The table lists the maximum zone-centre phonon frequency without LO shift and minimum optical phonon frequency of 16 crystals of space group Fmmm, all calculated with PBEsol in the unnamed plane-wave code.

```
crystal   max. phonon at Γ, no LO shift (cm⁻¹)  min. optical phonon at Γ (cm⁻¹)
V2F                                     510.63                           160.46
TiMoSi                                  471.53                           145.82
Nb2F                                    447.39                           122.99
VW2Si6                                  443.04                           131.02
TaNbSi                                  429.36                           111.53
HfTaSi                                  399.44                           110.43
TiTa2Al9                                382.33                           100.68
AlW2                                    357.30                           -74.65
W2Mo3                                   256.58                            87.30
TiW2                                    253.22                           119.91
NbW2                                    225.39                           121.27
TaW6                                    218.32                            55.89
Nb3W2                                   218.13                            73.15
Ta3W2                                   194.37                            70.06
TaW2                                    194.16                           119.87
NaAuPb                                  163.81                            29.24
```

As the minimum optical phonon frequency grows, the maximum zone-centre phonon frequency without LO shift tends to grow with it, though not in every case. An exception appears between TaW2 (minimum optical phonon frequency 119.87 cm⁻¹, maximum zone-centre phonon frequency without LO shift 194.16 cm⁻¹) and AlW2 (minimum optical phonon frequency -74.65 cm⁻¹, maximum zone-centre phonon frequency without LO shift 357.30 cm⁻¹). The minimum optical phonon frequency is higher for TaW2, but its maximum zone-centre phonon frequency without LO shift is lower. Likewise, NbW2 has a higher minimum optical phonon frequency than HfTaSi (121.27 cm⁻¹ against 110.43 cm⁻¹), and still its maximum zone-centre phonon frequency without LO shift is lower: 225.39 cm⁻¹ for NbW2, 399.44 cm⁻¹ for HfTaSi. Averaged over the 4 crystals that contain silicon, the maximum zone-centre phonon frequency without LO shift is 435.84 cm⁻¹. The remaining crystals average 285.14 cm⁻¹. For Nb2F the minimum optical phonon frequency is 122.99 cm⁻¹ and the maximum zone-centre phonon frequency without LO shift 447.39 cm⁻¹. For NbW2 the values are 121.27 cm⁻¹ and 225.39 cm⁻¹, close in the first and clearly different in the second. Imaginary phonon frequencies appear in the table with a minus sign. A structure that has one is not stable in the form computed here.